### Table of volume per atom and minimum optical phonon frequency for crystals of space group Pmmm

The following table gives calculated volume per atom and minimum optical phonon frequency for 12 crystals of space group Pmmm. The calculations used PET-OMAD-S as implemented in UPET 0.3.1.

| crystal | volume per atom (Å³) | min. optical phonon at Γ (cm⁻¹) |
|---|---|---|
| Ta2SiGe | 15.95 | -103.49 |
| TiTaGe2 | 15.86 | 100.50 |
| TiNbAl12W2 | 15.18 | 106.93 |
| NbV2WGe8 | 14.87 | 110.15 |
| Pt3GeS4 | 19.26 | -100.69 |
| Hf2TaVSi4 | 15.63 | -81.58 |
| HfTi2VSi4 | 14.61 | -88.11 |
| ZrHf2MoSi4 | 16.45 | -132.03 |
| LiLaSnP2 | 20.52 | 25.53 |
| CsGeI2Br | 37.26 | -88.89 |
| YTaB4 | 10.18 | 181.94 |
| Ti2AlCu | 14.68 | 155.85 |

Crystals with a higher minimum optical phonon frequency generally have a smaller volume per atom. One departure from the trend concerns TiTaGe2 and HfTi2VSi4. The minimum optical phonon frequency is 100.50 cm⁻¹ for TiTaGe2 and -88.11 cm⁻¹ for HfTi2VSi4, while the volume per atom is 15.86 Å³ and 14.61 Å³ respectively, so the volume per atom of TiTaGe2 is larger. The mean minimum optical phonon frequency is -101.30 cm⁻¹ for the 4 crystals that contain silicon and 61.41 cm⁻¹ for all other crystals in the table. The minimum optical phonon frequency hardly distinguishes HfTi2VSi4 from CsGeI2Br, at -88.11 cm⁻¹ and -88.89 cm⁻¹, whereas the volume per atom differs clearly: 14.61 Å³ against 37.26 Å³. Imaginary phonon frequencies are listed as negative values in the table. Their presence shows that the structure is not stable in this form.